Sheets that contain sulfur, calculated layer spacing, maximum atomic spin moment and mean nearest-neighbour distance

Listed: layer spacing, maximum atomic spin moment and mean nearest-neighbour distance of 10 sheets that contain sulfur. All values were calculated with PBE+D3(BJ) in VASP.

```
crystal,form,layer spacing (Å),max. spin moment of an atom (μB),mean nearest-neighbour distance (Å)
VCrS4,2 layers,5.61,1.93,2.32
VPtSe3S,2 layers,5.62,1.07,2.42
VSnSeS3,2 layers,5.65,0.92,2.42
VSn2S6,2 layers,5.65,1.04,2.45
VSnSe3S,2 layers,5.75,0.94,2.47
VS2,"parallel, S over V",5.79,0.82,2.34
ZrVSe2S2,2 layers,5.81,1.12,2.46
NbVS4,2 layers,5.87,0.96,2.39
TiPS3,2 layers,6.13,0.53,2.14
Cr2SeS2,"parallel, S over S",9.94,2.28,2.25
```

No tendency linking the maximum atomic spin moment to the layer spacing can be made out from these values. The maximum atomic spin moment ranges from 0.53 μB for TiPS3 to 2.28 μB for Cr2SeS2.